The band gap and density given here for 9 crystals of space group R3m are results of SCAN calculations run in VASP 6.6.1.

```
crystal  band gap (eV)  density (g/cm³)
Mg2SeS             3.4            2.741
KBrO3              4.0            3.378
GeS                0.5            4.264
GeSe               0.5            5.528
GeTe               0.4            6.240
Si3Ge              0.7            3.157
CdPbS2             1.2            5.396
MgGeN2             0.5            4.330
InBSbN             0.0            6.287
```

The values of band gap span from 4.0 eV for KBrO3 down to 0.0 eV for InBSbN. Crystals with a larger band gap tend to have a lower density. Compared with GeS, CdPbS2 goes against the tendency. Its band gap is larger (1.2 eV against 0.5 eV), but its density is higher (5.396 g/cm³ against 4.264 g/cm³). Crystals that contain germanium, 5 in number, have a mean band gap of 0.5 eV, while the rest average 2.1 eV.